Density, Young's modulus and transverse speed of sound of crystals that contain boron

We take 10 crystals that contain boron and compare their density, Young's modulus and transverse speed of sound, calculated with r2SCAN using the unnamed code. The mean atomic mass column comes from the formula alone, not from the calculations.

| crystal | structure | mean atomic mass (u) | density (g/cm³) | Young's modulus (GPa) | transverse speed of sound (km/s) |
|---|---|---|---|---|---|
| AlBO3 | R-3c | 17.2 | 3.601 | 375 | 6.52 |
| YB2C2 | P4/mbm | 26.9 | 4.378 | 317 | 5.46 |
| TiB | I4_1/amd | 29.3 | 4.614 | 462 | 6.62 |
| TiNbB4 | P6/mmm | 30.7 | 5.747 | 576 | 6.59 |
| Ni2BC | Amm2 | 35.1 | 7.294 | 150 | 2.70 |
| ScAlInBP4 | Cm | 40.2 | 3.540 | 107 | 3.48 |
| TaVB4 | Pmma | 45.9 | 8.950 | 547 | 5.05 |
| Ti2InB | P6_3/mmc | 55.3 | 5.670 | 183 | 3.63 |
| Mo2BAs | P-6m2 | 69.4 | 8.523 | 337 | 3.96 |
| GaAg2BTe4 | I-4 | 100.8 | 6.099 | 55 | 1.84 |

TiB has the highest transverse speed of sound in the table, 6.62 km/s, while GaAg2BTe4 has the lowest, 1.84 km/s. Crystals with a higher transverse speed of sound tend to have a higher Young's modulus as well, though not in every case. The trend fails for AlBO3 and TaVB4. AlBO3 leads in transverse speed of sound, 6.52 km/s to 5.05 km/s, and yet its Young's modulus of 375 GPa is lower than the 547 GPa of TaVB4. Averaged over the 3 crystals that contain titanium, the transverse speed of sound is 5.61 km/s, against 4.14 km/s for the rest.